# Computed band gaps across crystals of space group Pnma

Calculations with PBE0 in VASP gave the band gaps shown here. The set covers 7 crystals of space group Pnma. Before these calculations, the geometries were relaxed with PBE. Mean atomic mass is a property of the formula, not an output of the calculations.

```
crystal,band gap (eV),mean atomic mass (u)
CsPbI3,3.963,144.16
BaI2,5.173,130.38
HfO2,6.796,70.16
SnSO5,2.554,32.97
YAlO3,8.191,32.78
Na2S,3.836,26.01
TiSO5,4.324,22.85
```

- The band gap spans from 2.554 eV for SnSO5 to 8.191 eV for YAlO3.
- In this set, the mean atomic mass does not follow the band gap.
- The 3 crystals that contain sulfur have a mean band gap of 3.571 eV. The rest average 6.031 eV.